# Calculated mean nearest-neighbour distance and Fermi velocity of crystals that contain indium

What follows is a table of 8 crystals that contain indium together with their mean nearest-neighbour distance and Fermi velocity, each value calculated with PBEsol in CP2K 2026.2.

| crystal | structure | mean nearest-neighbour distance (Å) | mean Fermi velocity (×10⁵ m/s) |
|---|---|---|---|
| InCuTe2 | R3m | 2.6472 | 4.094 |
| InAgRe2 | P4/mmm | 2.7301 | 4.139 |
| LiIn2Ru | Heusler | 2.7990 | 6.451 |
| In3Sb | Pmm2 | 3.1757 | 7.610 |
| InSb | R-3m | 3.0462 | 10.218 |
| In3Cu | C2/m | 2.8078 | 10.386 |
| InAu | P4/mmm | 2.9738 | 11.225 |
| In3Ge | Fm-3m | 3.1649 | 12.095 |

Of the crystals in the table, In3Sb has the largest mean nearest-neighbour distance, at 3.1757 Å, and InCuTe2 the smallest mean nearest-neighbour distance, at 2.6472 Å. Across the table, crystals with a higher Fermi velocity mostly have a larger mean nearest-neighbour distance as well, although the link is not strict. The comparison between InAu and In3Sb departs from this pattern, since InAu has the higher Fermi velocity, 11.225 ×10⁵ m/s against 7.610 ×10⁵ m/s, while its mean nearest-neighbour distance is smaller, 2.9738 Å against 3.1757 Å.